## Density, product of resistivity and mean free path and volume per atom of crystals that contain carbon: calculated values

Scope: 9 crystals that contain carbon. Quantities: density, product of resistivity and mean free path and volume per atom. Method: PBEsol, run in the unnamed code.

\begin{tabular}{lrrr}
\hline
crystal & density (g/cm³) & resistivity × mean free path (×10⁻¹⁶ Ω m²) & volume per atom (Å³) \\
\hline
La2C (R-3m) & 6.033 & 18.183 & 26.590 \\
CaGaC (P4/nmm) & 3.958 & 11.622 & 17.034 \\
LaC2 (I4/mmm) & 5.472 & 12.184 & 16.480 \\
Hf2CO (R3m) & 10.679 & 16.790 & 14.966 \\
Ti2AlC (R3m) & 4.107 & 18.308 & 13.619 \\
LuC2 (I4/mmm) & 8.949 & 9.588 & 12.308 \\
YNi2B2C (I4/mmm) & 6.292 & 10.128 & 10.554 \\
TiTaVC3 (Imm2) & 8.823 & 9.600 & 9.905 \\
TiWCN (P4/mmm) & 10.908 & 5.540 & 9.809 \\
\hline
\end{tabular}

The product of resistivity and mean free path is largest for Ti2AlC, at 18.308 ×10⁻¹⁶ Ω m², and smallest for TiWCN, at 5.540 ×10⁻¹⁶ Ω m². As a rule, the product of resistivity and mean free path is larger for the crystals whose volume per atom is larger. CaGaC departs from the tendency relative to Ti2AlC: a larger volume per atom (17.034 Å³ against 13.619 Å³) with a smaller product of resistivity and mean free path (11.622 ×10⁻¹⁶ Ω m² against 18.308 ×10⁻¹⁶ Ω m²).